The table below lists bulk modulus and mean nearest-neighbour distance for 11 crystals of three elements. All values were calculated at the vdW-DF-C09 level with SIESTA.

```json
[
  {"crystal": "NbSn3S8", "structure": "P-3m1", "bulk modulus (GPa)": 42.8, "mean nearest-neighbour distance (Å)": 2.539},
  {"crystal": "AgIO4", "structure": "I-42m", "bulk modulus (GPa)": 49.1, "mean nearest-neighbour distance (Å)": 1.955},
  {"crystal": "CaSn3Se4", "structure": "Pm-3m", "bulk modulus (GPa)": 54.7, "mean nearest-neighbour distance (Å)": 3.004},
  {"crystal": "PtSeS", "structure": "P-3m1", "bulk modulus (GPa)": 60.6, "mean nearest-neighbour distance (Å)": 2.480},
  {"crystal": "LiGaSi", "structure": "half-Heusler", "bulk modulus (GPa)": 60.8, "mean nearest-neighbour distance (Å)": 2.541},
  {"crystal": "ReSnS4", "structure": "P-6m2", "bulk modulus (GPa)": 62.2, "mean nearest-neighbour distance (Å)": 2.505},
  {"crystal": "MgAlAg2", "structure": "Heusler", "bulk modulus (GPa)": 91.9, "mean nearest-neighbour distance (Å)": 2.800},
  {"crystal": "NiAuBi2", "structure": "P-3m1", "bulk modulus (GPa)": 93.6, "mean nearest-neighbour distance (Å)": 2.740},
  {"crystal": "Nb6InCd", "structure": "Pm-3", "bulk modulus (GPa)": 168.3, "mean nearest-neighbour distance (Å)": 2.699},
  {"crystal": "PbTiO3", "structure": "cubic perovskite", "bulk modulus (GPa)": 194.2, "mean nearest-neighbour distance (Å)": 2.131},
  {"crystal": "Zn3CuO4", "structure": "Pm-3m", "bulk modulus (GPa)": 201.8, "mean nearest-neighbour distance (Å)": 2.117}
]
```

The mean nearest-neighbour distance and the bulk modulus show no consistent trend with respect to each other here. Zn3CuO4 has the highest bulk modulus in this set (201.8 GPa). The lowest value is that of NbSn3S8 (42.8 GPa). NiAuBi2 (mean nearest-neighbour distance 2.740 Å) and Nb6InCd (mean nearest-neighbour distance 2.699 Å) are nearly matched in mean nearest-neighbour distance. Their bulk moduli, 93.6 GPa and 168.3 GPa, are not. The 3 crystals that contain oxygen have a mean bulk modulus of 148.4 GPa. For the others the mean is 79.4 GPa.